Take 8 crystals that contain barium. Their minimum direct gaps were worked out with PBE+D3 in GPAW, and that is what the table shows. The geometries used here come from an earlier relaxation with PBE. The mean atomic mass isn't a result of the calculations. It follows directly from the formula.

| crystal | minimum direct gap (eV) | mean atomic mass (u) |
|---|---|---|
| BaLiGaF6 (P-31c) | 6.18 | 36 |
| BaSnP2O8 (C2/m) | 3.80 | 37 |
| BaCa2AsP (P4mm) | 1.84 | 65 |
| BaCu2PBr (I4mm) | 0.70 | 75 |
| BaSeS (Cc) | 1.14 | 83 |
| BaCu2PI (I4mm) | 0.66 | 84 |
| BaSrMg4Bi4 (P-3m1) | 0.36 | 116 |
| Ba3BiN (P6_3/mmc) | 0.71 | 127 |

BaLiGaF6 comes out with the largest minimum direct gap in the table, 6.18 eV, while BaSrMg4Bi4 has the smallest, 0.36 eV. If you sort by minimum direct gap, the mean atomic masses tend to drop as you go, so a larger minimum direct gap mostly goes with a lower mean atomic mass. Compare Ba3BiN with BaCu2PI. The minimum direct gap is larger for Ba3BiN (0.71 eV against 0.66 eV), but the mean atomic mass of Ba3BiN is higher (127 u against 84 u). With minimum direct gaps of 0.70 eV and 0.71 eV, BaCu2PBr and Ba3BiN are practically level, while their mean atomic masses, 75 u and 127 u, differ clearly.